The following table gives calculated values for 11 point defects in crystals that contain sulfur. The density of states near the Fermi level and distance to the site's neighbours were computed with r2SCAN, and all runs were performed with the unnamed plane-wave code.

```
crystal	crystal structure	defect	DOS within 0.4 eV of the Fermi level (states/eV per atom)	mean distance to neighbours (Å)
HfTaNb2S8	–	N-doped, sheet, cell of 36 atoms	0.3	2.0132
Ir3S8	R-3	O-doped, cell of 33 atoms	0.2	2.2134
CuAsS	Pnma	12.5% P	0.1	2.3023
V5S4	I4/m	Ni-doped, cell of 27 atoms	0.6	2.4666
TiS	WC type	W-doped, cell of 36 atoms	0.3	2.4748
Cu2GeS3	Imm2	Sb-doped, cell of 30 atoms	0.2	2.5055
Co2NiS4	I4_1/amd	Pb-doped, cell of 28 atoms	0.6	2.5914
In2Ni3S2	R-3m	Ga-doped, cell of 28 atoms	0.4	2.6110
ScS	rock salt	Se-doped, cell of 32 atoms	0.5	2.7222
Zr2CS	P6_3/mmc	Se-doped, cell of 32 atoms	0.2	2.7392
Sn4TeSe2S5	Cm	Bi-doped, cell of 24 atoms	0.2	2.8839
```

Within this set of crystals, the distance to the site's neighbours gives no reliable indication of the density of states near the Fermi level.